The density and mean nearest-neighbour distance of crystals that contain germanium

For 9 crystals that contain germanium, the table gives the density and mean nearest-neighbour distance as PBE calculations in GPAW yield them. The mean atomic mass in the table follows from the formula and not from the calculations.

| crystal | structure | density (g/cm³) | mean atomic mass (u) | mean nearest-neighbour distance (Å) |
|---|---|---|---|---|
| Si8GeC3 | Cm | 2.8 | 27.78 | 1.9601 |
| SiGe2 | Pmn2_1 | 4.2 | 57.78 | 2.4375 |
| ZrTiGe2 | P-6m2 | 6.2 | 71.09 | 2.6523 |
| GeSnO4 | C2 | 3.6 | 42.56 | 1.8534 |
| Ge2Sb2Te5 | Cm | 5.9 | 114.09 | 2.8466 |
| MgCdGe2As4 | P222_1 | 4.7 | 72.71 | 2.5211 |
| GeSnSe2 | R3m | 5.7 | 87.32 | 2.7976 |
| GeC7 | Amm2 | 4.4 | 19.59 | 1.6039 |
| SiGe7 | P3m1 | 4.7 | 67.06 | 2.4655 |

Of all entries, Ge2Sb2Te5 shows the largest mean nearest-neighbour distance (2.8466 Å), while GeC7 shows the smallest (1.6039 Å). As a rule, the crystals with the larger mean nearest-neighbour distance also show the higher mean atomic mass. Compare Si8GeC3 with GeSnO4: the mean nearest-neighbour distance of Si8GeC3, 1.9601 Å, exceeds that of GeSnO4, 1.8534 Å, yet the mean atomic mass of Si8GeC3, 27.78 u, is lower than the 42.56 u of GeSnO4.